The table lists the mean nearest-neighbour distance and band gap of 9 crystals of four elements, calculated with r2SCAN in the unnamed plane-wave code.

| crystal | mean nearest-neighbour distance (Å) | band gap (eV) |
|---|---|---|
| SiGeSn2O8 (Imm2) | 1.85 | 2.56 |
| AlGa2Bi2N5 (I-4m2) | 2.04 | 0.00 |
| NbCr2WN2 (P4/nmm) | 2.07 | 0.00 |
| LuTi2BiO6 (P4/mmm) | 2.08 | 0.00 |
| YSc4InN6 (Pm) | 2.25 | 0.94 |
| Zr8Mo4CN3 (P-3m1) | 2.45 | 0.00 |
| Cd6TeSeS4 (C222) | 2.59 | 1.15 |
| SrZrAg2Te4 (Cmm2) | 2.84 | 1.17 |
| Pb6Te2Se3S (P3m1) | 3.10 | 0.72 |

Pb6Te2Se3S has the largest mean nearest-neighbour distance in the table (3.10 Å), SiGeSn2O8 the smallest mean nearest-neighbour distance (1.85 Å). Across these crystals, band gap and mean nearest-neighbour distance vary without a clear connection.